Table of maximum atomic spin moment and gap between filled and empty levels for point defects in crystals that contain nitrogen

The table below lists the maximum atomic spin moment and gap between filled and empty levels of 9 point defects in crystals that contain nitrogen, calculated with PBE0@PBE in GPAW. The crystal structures were relaxed beforehand with PBE, a different method from the one used for these values.

\begin{tabular}{lrrrr}
\hline
crystal & crystal structure & defect & max. spin moment of an atom (μB) & gap between filled and empty levels (eV) \\
\hline
Si3GeSn2N8 & Pm & 12.5\% C & 0.2 & 2.146 \\
Mg2SiGeN4 & Pc & Bi-doped, cell of 32 atoms & 0.1 & 1.623 \\
GaAlN2 & P3m1 & Ga interstitial, cell of 37 atoms & 0.1 & 1.628 \\
MgZnSi2N4 & P2\_1 & 6.25\% C & 0.2 & 2.563 \\
AlN & wurtzite & N interstitial, cell of 37 atoms & 0.2 & 2.449 \\
Si3Ge3N8 & Pm & C-doped, cell of 28 atoms & 0.2 & 2.561 \\
Si2GeN4 & Pm & Sb-doped, cell of 28 atoms & 0.2 & 1.939 \\
Si5GeN8 & Pm & 12.5\% O & 0.2 & 2.064 \\
Ge3N4 & I-43d & C-doped, cell of 28 atoms & 0.2 & 2.893 \\
\hline
\end{tabular}

In most cases, the crystal with the larger gap between filled and empty levels also has the larger maximum atomic spin moment.